Crystals of three elements: degree of spin polarisation near the Fermi level and density of states near the Fermi level

The values below are calculated, not measured. They give the degree of spin polarisation near the Fermi level and density of states near the Fermi level of 9 crystals of three elements, from PBE runs in SIESTA. We did not relax the structures again. They had been relaxed with PBEsol before.

```
crystal,structure,degree of spin polarisation (%),DOS within 0.2 eV of the Fermi level (states/eV per atom)
Fe2PdPt,Pmmm,49.6,0.63
Hf2Cr3N5,I4/mmm,33.9,0.42
PdRuGe,P4/nmm,0.0,1.24
Fe2Ni3Pt3,P-4m2,56.9,0.78
Hf3CrN4,C2/m,51.2,0.25
VSi4C5,P3m1,5.9,0.19
ScTiO3,R-3c,80.9,0.43
BaTi3O6,P4/mmm,56.9,0.36
NbVO4,I-4m2,89.7,0.55
```

The density of states near the Fermi level is highest for PdRuGe (1.24 states/eV per atom) and lowest for VSi4C5 (0.19 states/eV per atom). Knowing the degree of spin polarisation near the Fermi level of a crystal here does not tell us much about its density of states near the Fermi level.